# Values of surface energy, ionisation energy, electron affinity and band gap across films that contain beryllium

For this entry we calculated the surface energy, ionisation energy, electron affinity and band gap of 12 films that contain beryllium, using PBEsol as implemented in VASP 6.6.1.

| crystal | crystal structure | film | surface energy (J/m²) | ionisation energy (eV) | electron affinity (eV) | band gap (eV) |
|---|---|---|---|---|---|---|
| LiBeAs(100) | P4/nmm | 7.5 Å | 0.707 | 4.097 | 2.9 | 1.24 |
| Be2Cd3TeS4(100) | I-4m2 | 7.7 Å | 0.321 | 4.438 | 3.8 | 0.66 |
| Be3HgSe2S2(11-20) | R3m | 9.1 Å | 0.169 | 5.298 | 3.9 | 1.37 |
| Mg2Be4P3N(010) | Cm | 3.5 Å | 0.638 | 5.374 | 3.0 | 2.35 |
| ZnBe3Cd2Te3Se3(10-10) | P31m | 12.2 Å | 0.335 | 5.430 | 3.7 | 1.70 |
| ZnBe3Se2S2(11-20) | R3m | 9.0 Å | 0.416 | 5.754 | 3.8 | 1.92 |
| Be3CdSeS3(11-20) | R3m | 5.4 Å | 0.369 | 5.851 | 4.1 | 1.71 |
| BeSe(110) | zinc blende | 9.1 Å | 0.625 | 5.967 | 3.9 | 2.04 |
| ZnBeS2(11-20) | R3m | 9.0 Å | 0.518 | 6.176 | 3.6 | 2.59 |
| Be4CdSe2S3(11-20) | R3m | 3.6 Å | 0.355 | 6.463 | 3.2 | 3.23 |
| ZnBe3O4(110) | Amm2 | 3.9 Å | 1.278 | 6.565 | 3.1 | 3.46 |
| BeF2(10-11) | P6_222 | 10.0 Å | 0.695 | 8.863 | 2.7 | 6.15 |

Where the band gap is larger, the ionisation energy is usually higher too. Take Mg2Be4P3N(010) (band gap 2.35 eV, ionisation energy 5.374 eV) and Be3CdSeS3(11-20) (band gap 1.71 eV, ionisation energy 5.851 eV). The first has the larger band gap, but its ionisation energy is lower, which goes against the trend. No crystal in the table has an ionisation energy above that of BeF2(10-11) (8.863 eV) or below that of LiBeAs(100) (4.097 eV).